## Mean nearest-neighbour distance and density in a set of crystals that contain copper

For 10 crystals that contain copper, the mean nearest-neighbour distance and density were calculated with PBE using VASP 6.6.1. The results are collected in the following table. The column for mean atomic mass requires no calculation, since it is determined by the chemical formula.

| crystal | mean nearest-neighbour distance (Å) | mean atomic mass (u) | density (g/cm³) |
|---|---|---|---|
| CuAu2Pt3Sn6 (P-3m1) | 2.7466 | 146.2 | 11.261 |
| Cd2Co3Cu3N2 (P-4m2) | 2.1014 | 62.0 | 8.629 |
| GaCu7 (P2/m) | 2.5730 | 64.3 | 8.611 |
| In8CoCuPd2 (P422) | 2.7776 | 104.5 | 8.489 |
| EuCu (CsCl type) | 3.1345 | 107.8 | 7.548 |
| AlCu3 (Pmmn) | 2.5855 | 54.4 | 7.207 |
| Sr2NiCu3As4 (C222) | 2.6081 | 72.4 | 6.303 |
| InCuH2O2 (P-4m2) | 1.4667 | 35.4 | 5.193 |
| MgCu3O4 (P-43m) | 1.9739 | 34.9 | 4.879 |
| Li7Cu2N3 (R-3m) | 1.9887 | 18.1 | 2.755 |

The crystals CuAu2Pt3Sn6 and Li7Cu2N3 mark the two ends of the range in density, with 11.261 g/cm³ and 2.755 g/cm³, respectively. As a rule, though not without exceptions, a higher density is accompanied by a higher mean atomic mass. Against this tendency, Cd2Co3Cu3N2 has a higher density than EuCu (8.629 g/cm³ and 7.548 g/cm³) but a lower mean atomic mass (62.0 u and 107.8 u). The lower density of EuCu, despite its heavier atoms, is explained by the space they occupy. The volume per atom is 23.7 Å³, compared with 11.9 Å³ for Cd2Co3Cu3N2, and this more than offsets the difference in mass.